The table contains 11 crystals of space group P2_1/m together with their Young's modulus, minimum optical phonon frequency and mean nearest-neighbour distance, which were calculated with PET-OMAD-S in UPET 0.3.1.

| crystal | Young's modulus (GPa) | min. optical phonon at Γ (cm⁻¹) | mean nearest-neighbour distance (Å) |
|---|---|---|---|
| Ti2SiC | 237.77 | 185.9 | 2.1550 |
| Nb4CN | 175.12 | 98.8 | 2.1632 |
| TaNb | 65.53 | 75.8 | 2.8141 |
| TaNbSe3 | 110.96 | 76.2 | 2.5644 |
| Zr2SiGe | 198.52 | 124.0 | 2.6290 |
| CuAg2Sn | 76.01 | 67.6 | 2.7433 |
| PdPtSi2 | 168.71 | 59.2 | 2.4259 |
| In6Te7 | 34.91 | 18.8 | 2.9264 |
| Al6Se7 | 74.30 | 37.8 | 2.5253 |
| Ta3VC4 | 422.06 | 83.7 | 2.1528 |
| TiPtSi2 | 182.89 | 102.2 | 2.4550 |

The highest Young's modulus in the table was found for Ta3VC4, at 422.06 GPa, while the lowest Young's modulus was that of In6Te7, at 34.91 GPa. Crystals with a higher minimum optical phonon frequency tended to have a higher Young's modulus as well. TaNb and PdPtSi2 went against this. With 75.8 cm⁻¹, TaNb had a higher minimum optical phonon frequency than PdPtSi2, which had 59.2 cm⁻¹. Even so, the Young's modulus of TaNb, 65.53 GPa, was lower than that of PdPtSi2, 168.71 GPa. The 3 crystals that contain carbon had a mean Young's modulus of 278.32 GPa, while the mean for the remaining crystals was 113.98 GPa.